Calculated band gaps of crystals of space group Imm2

The table below lists the band gaps of 14 crystals of space group Imm2, as I calculated them with HSE06 in VASP. Before the calculations, the crystal structures had been relaxed with PBE. The column with the mean atomic mass is taken from the formula, not from the calculations.

```
crystal     band gap (eV)  mean atomic mass (u)
SnPb4Te4Se            0.8                153.69
AlGa2Sb3              1.0                 88.62
GaSbTeS2              0.4                 76.64
TaNbN2                0.9                 75.47
HfTiPb2O6             3.9                 73.68
AlGaInAs3             1.1                 72.72
Ga2InAs2P             1.1                 72.51
TiSnPb2O6             3.9                 67.70
ZrTiPb2O6             3.8                 64.95
AlGaInP3              2.2                 50.74
Si4GeSn               1.0                 50.61
NaLaZr2O6             5.3                 44.03
AlGaInN3              2.3                 42.26
Si2N2O                6.2                 20.04
```

The band gap ranges from 0.4 eV for GaSbTeS2 to 6.2 eV for Si2N2O. As a rule, the band gap falls as the mean atomic mass rises in this table, though not in every case. I note HfTiPb2O6 and Si4GeSn as one departure from the rule. The mean atomic mass of HfTiPb2O6 (73.68 u) is higher than that of Si4GeSn (50.61 u), and still its band gap, 3.9 eV, is larger than 1.0 eV. With a mean atomic mass of 73.68 u for HfTiPb2O6 and 72.72 u for AlGaInAs3, the two are close in mean atomic mass. Their band gap, however, is 3.9 eV and 1.1 eV.